The following table gives the mean nearest-neighbour distance, elastic constant C13, elastic constant C44 and Young's modulus for 10 crystals of four elements. The values are results of PET-OMAD-S calculations run in UPET 0.3.1.

```
crystal	structure	mean nearest-neighbour distance (Å)	C13 (GPa)	C44 (GPa)	Young's modulus (GPa)
Ga2In3Sb4As	R3m	2.66	26.0	19.49	57.4
Y6InPbC2	P4/mmm	2.63	28.6	61.26	154.8
Zr2ZnCuSi4	P-4m2	2.57	78.5	106.43	211.6
Zr4Al2CN	P-3m1	2.44	71.9	89.71	203.3
Li2TaVSe6	R3	2.42	32.1	10.88	43.1
ZrHf2TaN4	R-3m	2.22	201.1	195.43	345.2
Si5Ge4Sn3C4	P3m1	2.16	64.2	45.34	121.6
TaVCN	P31m	2.13	154.7	159.54	450.0
AlGa3P2N2	P3m1	2.05	64.8	47.05	136.3
MgCdC2O6	R-3	1.47	69.9	41.09	124.9
```

As a rule, though not without exceptions, a higher Young's modulus is accompanied by a higher elastic constant C44. The trend does not hold for all pairs. The Young's modulus of TaVCN is higher than that of ZrHf2TaN4 (450.0 GPa against 345.2 GPa), but its elastic constant C44 is lower (159.54 GPa against 195.43 GPa). For the rest of the table the mean elastic constant C44 is 54.95 GPa, whereas for the 3 crystals that contain zirconium it is 130.52 GPa. Calculations of this kind do not show whether all of these crystals can be made. Some of them exist only on paper.